So what's in the table: 8 crystals of space group P4/mmm, with density of states near the Fermi level, product of resistivity and mean free path and Drude plasma energy for each, worked out using PBEsol in the unnamed code.

```
crystal   DOS within 0.2 eV of the Fermi level (states/eV per atom)  resistivity × mean free path (×10⁻¹⁶ Ω m²)  Drude plasma energy (eV)
TaIr                                                            0.7                                         6.2                      7.67
TaRh                                                            0.7                                         6.2                      7.49
TaAu                                                            0.7                                         7.5                      6.88
TaPt                                                            0.6                                         8.4                      6.58
Al3RhRu2                                                        0.6                                         8.0                      6.30
Al3Cu2Rh                                                        0.3                                        11.5                      5.77
Al3Ni2Rh                                                        0.4                                        10.0                      5.76
Al3RhIr2                                                        0.2                                        21.7                      4.24
```

Product of resistivity and mean free path and Drude plasma energy mostly pull in opposite directions in this table. It doesn't hold for TaPt compared with Al3RhRu2. Its product of resistivity and mean free path is larger (8.4 ×10⁻¹⁶ Ω m² against 8.0 ×10⁻¹⁶ Ω m²), yet its Drude plasma energy, at 6.58 eV, is higher than that of Al3RhRu2, at 6.30 eV. Take the 4 crystals that contain tantalum: mean Drude plasma energy 7.16 eV. The others: mean Drude plasma energy 5.52 eV.